## Computed values for crystals that contain carbon: volume per atom, elastic constant C44 and Young's modulus

Calculations with SevenNet-0 in SevenNet gave the volume per atom, elastic constant C44 and Young's modulus of 11 crystals that contain carbon. The table below shows the results. The mean atomic mass was not computed in the calculations. It is derived from the formula.

```
crystal            volume per atom (Å³)  C44 (GPa)  Young's modulus (GPa)  mean atomic mass (u)
Hf4WC5 (R-3m)                    12.069        159                    319                    96
Ta3VC4 (Pm-3m)                   10.840         83                    328                    80
TaNb3C4 (Pm-3m)                  11.383         95                    354                    63
Zr2TiC (P6_3/mmc)                17.391         16                     80                    61
NbC (zinc blende)                14.371         39                    111                    52
ZnCo3C (Pm-3m)                   10.456         71                    207                    51
AlCo3C (Pm-3m)                   10.314         72                    217                    43
Si8Ge5C (R3m)                    19.965         36                     87                    43
TiCrC (P3m1)                     11.513         66                    201                    37
Sc2Al2SiC2 (R3m)                 16.061         24                     49                    28
Si7C (P-4m2)                     17.234         56                    109                    26
```

Most crystals with a higher elastic constant C44 also show a higher Young's modulus. Hf4WC5 goes against this tendency when set beside Ta3VC4. Its elastic constant C44 is higher (159 GPa against 83 GPa). Its Young's modulus is lower (319 GPa against 328 GPa). The Young's modulus of TaNb3C4 is 354 GPa. This is the highest value in the table. The Young's modulus of Sc2Al2SiC2 is the lowest, at 49 GPa. The 3 crystals that contain silicon have a mean Young's modulus of 82 GPa. The others have a mean of 227 GPa.